**Computed shear modulus, elastic constant C44 and elastic constant C13 for a set of crystals of space group R-3**

We report the shear modulus, elastic constant C44 and elastic constant C13 of 9 crystals of space group R-3, calculated at the PBE level with VASP 6.6.1.

```
crystal,shear modulus (GPa),C44 (GPa),C13 (GPa)
Li2TaPO6,125.0,151,139.7
HfNiO3,66.9,69,98.9
Zr8O13,60.2,78,106.0
ZnSiO3,59.3,20,77.4
CaSnO3,55.1,53,69.3
BaTiAl2O6,52.3,23,35.1
ZnGeO3,47.0,19,82.4
ZnSnO3,34.2,19,81.9
LiTaO3,31.2,13,16.4
```

- A higher elastic constant C44 is, for the most part, accompanied by a higher shear modulus.
- One exception is Zr8O13 relative to HfNiO3. The elastic constant C44 is 78 GPa for Zr8O13 and 69 GPa for HfNiO3, but the shear modulus of Zr8O13, 60.2 GPa, is lower than the 66.9 GPa of HfNiO3.
- Values of the shear modulus range from 31.2 GPa for LiTaO3 to 125.0 GPa for Li2TaPO6.
- A monotonic decrease in the shear modulus is found for ZnSiO3 59.3 GPa, ZnGeO3 47.0 GPa, ZnSnO3 34.2 GPa, whose members differ by one element from the same group.